**Computed elastic constant C33 and formation energy for crystals of space group P4mm**

With PET-OMat-S in UPET, the elastic constant C33 and formation energy were calculated for 12 crystals of space group P4mm, and the table collects the results.

```
crystal	C33 (GPa)	formation energy (eV/atom)
Zn2PbAsP	74	-0.039
Mn3Ni3Sn2	170	-0.043
VAlCoCu	187	-0.218
TaAlNiRu	233	-0.462
MnCr3GaSn	146	0.132
TaNbRu2	300	-0.254
Fe2Pd3Pt3	230	-0.164
CaV2C2	118	-0.166
InFeCuMo	124	0.383
NiPdSiGe	241	-0.326
AlCoCu2	192	-0.152
Na2Zn2SeC	71	-0.027
```

As a tendency, crystals whose elastic constant C33 is higher have a lower formation energy. An exception is Mn3Ni3Sn2: its elastic constant C33 is higher than that of CaV2C2 (170 GPa against 118 GPa), yet its formation energy is higher (-0.043 eV/atom against -0.166 eV/atom). At the extremes of elastic constant C33 stand TaNbRu2 with 300 GPa and Na2Zn2SeC with 71 GPa.